Electron affinity and band gap of films that contain zinc

For 11 films that contain zinc, the electron affinity and band gap were calculated with PBEsol. The calculations were run in GPAW, and the results are collected in the table below. Structural relaxation preceded these calculations and was done with r2SCAN.

| crystal | crystal structure | film | electron affinity (eV) | band gap (eV) |
|---|---|---|---|---|
| ZnHgSeS(11-20) | R3m | 4.0 Å | 3.8 | 1.964 |
| ZnBeCdSe3(11-20) | P3m1 | 4.0 Å | 3.3 | 2.685 |
| ZnSe(10-10) | wurtzite | 13.8 Å | 4.1 | 1.597 |
| ZnIn2Se4(101) | I-42m | 15.3 Å | 4.7 | 0.896 |
| ZnTe(110) | zinc blende | 17.5 Å | 3.6 | 1.528 |
| ZnCdO2(11-20) | P3m1 | 5.1 Å | 4.7 | 1.082 |
| ZnHgTeSe(11-20) | P3m1 | 8.6 Å | 4.3 | 1.136 |
| Zn2BeTeS2(010) | Imm2 | 5.9 Å | 3.8 | 1.102 |
| Zn2CdS3(100) | Cmc2_1 | 5.9 Å | 3.8 | 2.619 |
| ZnHg2Te3(010) | Imm2 | 6.9 Å | 4.0 | 1.013 |
| MgZnO2(11-20) | P3m1 | 4.9 Å | 3.5 | 2.187 |

Where the band gap is larger, the electron affinity is mostly smaller. ZnSe(10-10) and Zn2BeTeS2(010) run against this tendency. ZnSe(10-10) has the larger band gap (1.597 eV against 1.102 eV), yet its electron affinity is larger (4.1 eV against 3.8 eV). ZnHgSeS(11-20) and ZnTe(110) form a second exception. ZnHgSeS(11-20) has the larger band gap of the two, at 1.964 eV against 1.528 eV. Its electron affinity, however, is larger than that of ZnTe(110), at 3.8 eV against 3.6 eV.